Calculated band gap, work function and mean nearest-neighbour distance of sheets that contain selenium

This table presents the band gap, work function and mean nearest-neighbour distance of 12 sheets that contain selenium. The values were computed with LDA using VASP 6.6.1.

```
crystal                         form  band gap (eV)  work function (eV)  mean nearest-neighbour distance (Å)
Fe2SeS                  single layer           0.00                4.77                                2.161
Ga2TeSe2                single layer           0.00                5.48                                2.585
TiSnSe2S2               single layer           0.00                6.08                                2.479
NbSe2        turned 180°, Se over Nb           0.00                5.82                                2.582
ZrHf3Te4Se4             single layer           0.00                5.03                                2.700
NbSnSe4                 single layer           0.00                5.52                                2.596
GeSeS                   single layer           0.00                5.83                                2.449
ZrSnTe2SeS              single layer           0.00                5.61                                2.661
WSnSe4                  single layer           0.00                5.30                                2.543
TaSnSeS3                single layer           0.00                5.50                                2.467
ReMoSe4                 single layer           0.00                4.52                                2.495
TaSe2                       2 layers           0.00                5.69                                2.573
```

The extremes of the mean nearest-neighbour distance in this set are ZrHf3Te4Se4, at 2.700 Å, and Fe2SeS, at 2.161 Å, the former being the largest and the latter the smallest. Knowing the mean nearest-neighbour distance of a crystal in the table gives little indication of its work function. A similar mean nearest-neighbour distance does not imply a similar work function: TiSnSe2S2 and ReMoSe4 have mean nearest-neighbour distances of 2.479 Å and 2.495 Å but work functions of 6.08 eV and 4.52 eV.